A table of formation energy and mean nearest-neighbour distance for crystals of space group Immm

For 14 crystals of space group Immm, we calculate the formation energy and mean nearest-neighbour distance with PET-OMat-S, running the calculations in UPET 0.3.1, and collect the results in the table below. The mean atomic mass does not come from the calculations. It follows directly from the chemical formula.

```
crystal   formation energy (eV/atom)  mean nearest-neighbour distance (Å)  mean atomic mass (u)
InNi2Sb                         0.05                               2.7559                    88
PdPt2                          -0.03                               2.7919                   166
LiC                            -0.06                               1.7288                     9
Ge2PbTe3                       -0.16                               3.0158                   123
CrGe2S3                        -0.25                               2.5775                    49
TiGe2                          -0.28                               2.7641                    64
Co2RuSi6                       -0.37                               2.3531                    43
Co2IrSi6                       -0.45                               2.3499                    53
ZrNbSi2                        -0.45                               2.6522                    60
Zr2VC3                         -0.65                               2.2259                    45
ScTiB4                         -0.93                               2.0011                    23
Sc2AlN3                        -1.64                               2.1396                    26
Na4AgCl5                       -1.68                               2.8255                    38
Zr3Ti2N5                       -1.76                               2.1933                    44
```

Crystals with a higher mean atomic mass mostly have a larger mean nearest-neighbour distance as well. Compare Co2IrSi6 with Na4AgCl5. The mean atomic mass is higher for Co2IrSi6, 53 u against 38 u, and still the mean nearest-neighbour distance of Co2IrSi6 is smaller: 2.3499 Å against 2.8255 Å. No crystal here has a mean nearest-neighbour distance above that of Ge2PbTe3, 3.0158 Å, and none falls below that of LiC, 1.7288 Å.